### Calculated band gap and density for crystals that contain selenium

CP2K calculations with LDA gave the band gap and density of the 11 crystals that contain selenium set out in the table.

```
crystal             band gap (eV)  density (g/cm³)
Cd2Hg2Te3Se (Pmmm)           0.00              8.8
HgSnTeSe (Pm)                0.00              8.2
NiSe (zinc blende)           0.00              6.5
Zr2Te3Se (P3m1)              0.00              6.4
AlAgSb2Se5 (P3m1)            0.00              6.3
SnSe2 (CdI2 type)            0.17              6.2
In4Te2SeS (Pm)               0.23              5.6
Cd4TeSeS2 (Cm)               0.27              5.5
Zn6Te2SeS3 (Pmm2)            1.08              5.2
Cs2CdSeSO6 (R3m)             3.30              5.1
MgZnSeS (Pmm2)               1.86              3.8
```

Taken across the table, the crystals with the larger band gap mostly show the lower density. It does not hold for Cs2CdSeSO6 against MgZnSeS: band gap 3.30 eV against 1.86 eV, but density 5.1 g/cm³ against 3.8 g/cm³, so the density of Cs2CdSeSO6 is higher.

Not all of these crystals need exist outside calculations. Some are purely hypothetical, and these results say nothing about whether they can be made.